# Computed ionisation energy and band gap of films that contain chlorine

The table below lists the ionisation energy and band gap of 6 films that contain chlorine, all calculated with PBE in PySCF. Before these calculations, the structures were relaxed with PBEsol.

| crystal | crystal structure | film | ionisation energy (eV) | band gap (eV) |
|---|---|---|---|---|
| GeSnPCl(11-20) | R3m | 3.9 Å | 4.389 | 0.7 |
| Cs2HfCl6(111) | Fm-3m | 5.9 Å | 6.866 | 4.3 |
| K2BrCl(11-20) | R-3m | 9.0 Å | 5.651 | 4.1 |
| Cd2PCl(11-20) | P3m1 | 6.5 Å | 5.387 | 1.3 |
| BaPCl(010) | Cc | 4.7 Å | 3.700 | 1.3 |
| Cs2BrCl(11-20) | R-3m | 10.0 Å | 5.263 | 4.0 |

On the whole, the ionisation energy was higher where the band gap was larger, although the tendency was not strict. BaPCl(010) did not follow this tendency. Its band gap was larger than that of GeSnPCl(11-20) (1.3 eV against 0.7 eV), yet its ionisation energy was lower, at 3.700 eV against 4.389 eV.